Point defects in crystals that contain copper, density of states near the Fermi level and change in volume per atom

Below are 17 point defects in crystals that contain copper with their density of states near the Fermi level and change in volume per atom. I computed every value in VASP at the r2SCAN level.

```
crystal,crystal structure,defect,DOS within 0.4 eV of the Fermi level (states/eV per atom),change in volume (%)
ZrAlCu,Imma,12.5% Hf,0.903,-0.34
ScCu2N2Cl,P-6m2,"Zr-doped, cell of 24 atoms",0.741,0.93
Ti2Cu,I4/mmm,20% Au,0.657,2.56
LaCu5,P6/mmm,10% Au,0.566,3.37
Cu,fcc,12.5% V,0.474,5.23
CuPt,R-3m,6.25% Ag,0.456,0.34
GaCuS2,R-3m,"Hg-doped, cell of 28 atoms",0.354,2.26
CuAgSn,I4/mmm,10% Zn,0.307,-1.71
SrCuSb,P6_3/mmc,25% Sc,0.305,-6.94
Al4Cu,I4/mmm,"Ga-doped, cell of 25 atoms",0.295,0.27
Al2Cu,I4/mcm,25% Cd,0.293,8.37
Cu2Sb,P4/nmm,12.5% Sn,0.280,-0.32
Al2CuO4,spinel,"Au-doped, cell of 28 atoms",0.276,3.58
MgAl2Cu,Cmcm,25% Au,0.258,2.65
Al5CuWMo,P4/mmm,"Pt-doped, cell of 32 atoms",0.220,1.05
AlCu,WC type,"Co-doped, cell of 36 atoms",0.203,-0.78
SrCuP,P6_3/mmc,"Si-doped, cell of 24 atoms",0.137,1.15
```

Knowing the change in volume per atom of a crystal in this table tells little about its density of states near the Fermi level. In this table Al2Cu with 25% Cd reaches the largest change in volume per atom, 8.37 %, while SrCuSb with 25% Sc has the smallest change in volume per atom, -6.94 %.